Table of films with (11-20) faces with their electron affinity, ionisation energy and band gap

For 10 films with (11-20) faces, the table gives electron affinity, ionisation energy and band gap. Everything in it was computed with HSE06@PBE in GPAW. The atomic positions and cells were relaxed with PBEsol first, and the calculations here were run on those structures.

```
crystal         crystal structure                    film  electron affinity (eV)  ionisation energy (eV)  band gap (eV)
InAlN2(11-20)                 R3m                   9.9 Å                    4.06                    6.03            2.0
CdS(11-20)               wurtzite                   6.2 Å                    3.76                    6.73            3.0
ZnSiN2(11-20)                R-3m                   8.5 Å                    3.59                    6.19            2.6
AlAgO2(11-20)            P6_3/mmc                   5.8 Å                    3.46                    6.33            2.9
MgZnO2(11-20)                   –  8 Å, Zn at the surface                    3.29                    6.97            3.7
Mg2AsI(11-20)                 R3m                   4.4 Å                    3.10                    5.71            2.6
Zn2TeSe(11-20)               P3m1                   4.1 Å                    2.76                    6.37            3.6
AlN(11-20)               P6_3/mmc                   6.6 Å                    2.50                    5.72            3.2
MgBeO2(11-20)                P3m1                  13.5 Å                    1.53                    6.53            5.0
SrPbF4(11-20)                R-3m                   6.2 Å                    1.11                    6.86            5.8
```

The electron affinity and the band gap tend to move in opposite directions here. Where the electron affinity is larger, the band gap is usually smaller. CdS(11-20) and Mg2AsI(11-20) go against it. The electron affinity of CdS(11-20) is larger than that of Mg2AsI(11-20) (3.76 eV and 3.10 eV), but the band gap of CdS(11-20) is larger: 3.0 eV compared with 2.6 eV. A further case is MgZnO2(11-20) versus AlN(11-20): with 3.29 eV against 2.50 eV, MgZnO2(11-20) has a larger electron affinity, but with 3.7 eV against 3.2 eV, its band gap is larger. The largest band gap here belongs to SrPbF4(11-20), at 5.8 eV. The smallest band gap belongs to InAlN2(11-20), at 2.0 eV.